## Calculated substitution energy and maximum atomic spin moment of point defects in crystals that contain cobalt

Calculated substitution energy and maximum atomic spin moment are given below for 20 point defects in crystals that contain cobalt. All values were obtained with PBEsol using GPAW.

<table>
<tr><th>crystal</th><th>crystal structure</th><th>defect</th><th>substitution energy (eV)</th><th>max. spin moment of an atom (μB)</th></tr>
<tr><td>CoF2</td><td>P4_2/mnm</td><td>In-doped, −1.6% biaxial strain in the (001) plane, cell of 24 atoms</td><td>-1.125</td><td>2.6</td></tr>
<tr><td>LaCoCuSi2</td><td>I-4m2</td><td>Ni-doped, cell of 25 atoms</td><td>-0.462</td><td>0.6</td></tr>
<tr><td>SrMnCoAs2</td><td>I-4m2</td><td>Ni-doped, cell of 25 atoms</td><td>-0.445</td><td>1.1</td></tr>
<tr><td>Co3Ru</td><td>P6_3/mmc</td><td>Ir-doped, cell of 24 atoms</td><td>-0.291</td><td>1.1</td></tr>
<tr><td>Co3Sn2S2</td><td>R-3m</td><td>Al-doped, cell of 28 atoms</td><td>-0.283</td><td>0.3</td></tr>
<tr><td>TaNbCo4</td><td>F-43m</td><td>Mn-doped, cell of 24 atoms</td><td>-0.078</td><td>1.3</td></tr>
<tr><td>Co2Mo</td><td>I4_1/amd</td><td>W-doped, −1.2% biaxial strain in the (001) plane, cell of 24 atoms</td><td>-0.069</td><td>0.5</td></tr>
<tr><td>FeCo2Si</td><td>Heusler</td><td>Ru-doped, cell of 32 atoms</td><td>0.228</td><td>2.7</td></tr>
<tr><td>Mn2Co21B6</td><td>Fm-3m</td><td>Pt-doped, cell of 29 atoms</td><td>0.238</td><td>2.4</td></tr>
<tr><td>Fe9Co7</td><td>Pm-3m</td><td>Zn-doped, cell of 32 atoms</td><td>0.380</td><td>2.7</td></tr>
<tr><td>Co2NiS4</td><td>spinel</td><td>Cr-doped, cell of 28 atoms</td><td>0.573</td><td>1.9</td></tr>
<tr><td>Co5O8</td><td>F-43m</td><td>Cu-doped, cell of 26 atoms</td><td>0.630</td><td>2.5</td></tr>
<tr><td>TiNbCo4</td><td>F-43m</td><td>Mo-doped, cell of 24 atoms</td><td>0.724</td><td>0.3</td></tr>
<tr><td>Al9Co7</td><td>Pm-3m</td><td>Zn-doped, cell of 32 atoms</td><td>0.822</td><td>0.2</td></tr>
<tr><td>Co</td><td>fcc</td><td>Ru-doped, cell of 27 atoms</td><td>0.832</td><td>1.7</td></tr>
<tr><td>HfCo</td><td>CsCl type</td><td>W-doped, cell of 32 atoms</td><td>1.589</td><td>0.8</td></tr>
<tr><td>Al2CoNi</td><td>P4/mmm</td><td>Ga-doped, cell of 32 atoms</td><td>1.790</td><td>0.5</td></tr>
<tr><td>CoNiSi</td><td>half-Heusler</td><td>Bi-doped, cell of 24 atoms</td><td>1.885</td><td>1.3</td></tr>
<tr><td>AlCo</td><td>CsCl type</td><td>Ru-doped, cell of 32 atoms</td><td>2.616</td><td>1.4</td></tr>
<tr><td>CoPtO2</td><td>R-3m</td><td>Ag-doped, cell of 28 atoms</td><td>4.292</td><td>0.5</td></tr>
</table>

The substitution energy and the maximum atomic spin moment do not appear to be related in any consistent way here. All defects are taken as neutral. Their energies refer to exchange of atoms with the pure elements.